For 14 crystals of space group Fd-3m, Poisson's ratio, Young's modulus, volume per atom and formation energy were computed. The method was SevenNet-0, and the program was SevenNet 0.13.0. The table shows the results.

\begin{tabular}{lrrrr}
\hline
crystal & Poisson's ratio & Young's modulus (GPa) & volume per atom (Å³) & formation energy (eV/atom) \\
\hline
TiCrC2 & 0.33 & 280.1 & 9.2 & -0.443 \\
TaNbC2 & 0.31 & 349.9 & 11.3 & -0.590 \\
MgMnSe2 & 0.31 & 71.8 & 20.7 & -0.794 \\
Os2As2O7 & 0.34 & 224.4 & 11.8 & -0.823 \\
Os2Sb2O7 & 0.35 & 188.8 & 12.2 & -1.046 \\
In2Os2O7 & 0.33 & 180.3 & 11.9 & -1.195 \\
Sn2Sb2O7 & 0.32 & 172.1 & 13.6 & -1.402 \\
Si2Sb2O7 & 0.36 & 199.7 & 10.8 & -1.813 \\
Sc2Os2O7 & 0.35 & 191.6 & 11.3 & -2.039 \\
Ti2Sb2O7 & 0.33 & 172.2 & 12.3 & -2.149 \\
Hf2Sb2O7 & 0.31 & 182.3 & 13.6 & -2.379 \\
Y2Si2O7 & 0.28 & 270.9 & 10.4 & -3.088 \\
Lu2Zr2O7 & 0.29 & 216.7 & 13.0 & -3.432 \\
Lu2Hf2O7 & 0.28 & 241.2 & 12.7 & -3.587 \\
\hline
\end{tabular}

A higher Young's modulus mostly goes with a smaller volume per atom. Compare Lu2Zr2O7 and In2Os2O7. For Lu2Zr2O7, the Young's modulus is 216.7 GPa, for In2Os2O7 it is 180.3 GPa. So the Young's modulus of Lu2Zr2O7 is higher. But the volume per atom of Lu2Zr2O7, 13.0 Å³, is larger than that of In2Os2O7, 11.9 Å³. The Young's modulus is highest for TaNbC2 (349.9 GPa) and lowest for MgMnSe2 (71.8 GPa).